Results for crystals with the zinc-blende structure: effective electron mass, band gap and effective hole mass

Below you will find effective electron mass, band gap and effective hole mass of 7 crystals with the zinc-blende structure. The numbers come from PBEsol+D3(BJ) calculations run in PySCF 2.15.1. The geometries were taken as relaxed with PBEsol, a different method from the one used for these results. The average atomic mass needs no calculation of this kind, since the formula fixes it.

| crystal | electron mass (mₑ) | band gap (eV) | hole mass (mₑ) | mean atomic mass (u) |
|---|---|---|---|---|
| GaAs | 0.02 | 0.3 | 0.054 | 72.32 |
| ZnO | 0.10 | 0.5 | 0.285 | 40.69 |
| ZnSe | 0.08 | 1.1 | 0.202 | 72.18 |
| SiC | 0.27 | 1.3 | 0.500 | 20.05 |
| GaP | 0.29 | 1.5 | 0.198 | 50.35 |
| GaN | 0.15 | 1.6 | 0.336 | 41.87 |
| ZnS | 0.16 | 2.0 | 0.342 | 48.72 |

In most cases a larger effective hole mass goes along with a lower mean atomic mass. Compare ZnS with ZnO: ZnS has the larger effective hole mass, 0.342 mₑ against 0.285 mₑ, and still its mean atomic mass is higher, 48.72 u against 40.69 u. The series GaN 0.336 mₑ, GaP 0.198 mₑ, GaAs 0.054 mₑ swaps one element for the next one down its group, and the effective hole mass goes down each time. Keep in mind that PBEsol+D3(BJ) tends to give band gaps below the measured values.